Point defects in crystals that contain carbon: distance to the site's neighbours, change in volume per atom and substitution energy

We calculated the distance to the site's neighbours, change in volume per atom and substitution energy of 11 point defects in crystals that contain carbon. The method was PBEsol, and the program was VASP.

\begin{tabular}{lrrrrr}
\hline
crystal & crystal structure & defect & mean distance to neighbours (Å) & change in volume (\%) & substitution energy (eV) \\
\hline
CuCSN & P6\_3mc & Si-doped, cell of 32 atoms & 1.648 & 1.0 & 3.5 \\
Si5C3 & Pm & As-doped, cell of 32 atoms & 1.949 & -0.2 & 0.7 \\
Ti8CN3 & Cmmm & O-doped, cell of 24 atoms & 2.071 & -0.1 & -1.5 \\
Al2CS & P3m1 & Sn-doped, cell of 36 atoms & 2.138 & 1.6 & 3.3 \\
SnC & R-3m & Li-doped, cell of 28 atoms & 2.240 & -0.4 & -0.5 \\
ZrNb3C4 & R-3m & N-doped, cell of 32 atoms & 2.270 & -0.2 & -1.3 \\
TaWCN & Pmm2 & P-doped, cell of 32 atoms & 2.322 & 2.5 & 1.1 \\
Ta2C & CdI2 type & P-doped, cell of 27 atoms & 2.323 & 2.7 & 1.8 \\
SrHfC3N6 & R3 & La-doped, cell of 44 atoms & 2.537 & 0.5 & 1.0 \\
Cr2AlC & P6\_3/mmc & In-doped, cell of 32 atoms & 2.768 & 1.6 & 1.1 \\
Nb2SnC & P6\_3/mmc & In-doped, cell of 32 atoms & 3.099 & -0.1 & 0.1 \\
\hline
\end{tabular}

Crystals with a higher substitution energy tend to have a larger change in volume per atom. The trend is not strict. Si-doped CuCSN and P-doped TaWCN run against this trend. Si-doped CuCSN has the higher substitution energy (3.5 eV against 1.1 eV). Yet its change in volume per atom is smaller, at 1.0 % against 2.5 %. The defects considered here carry no charge. Atoms removed or added are exchanged with the pure elements.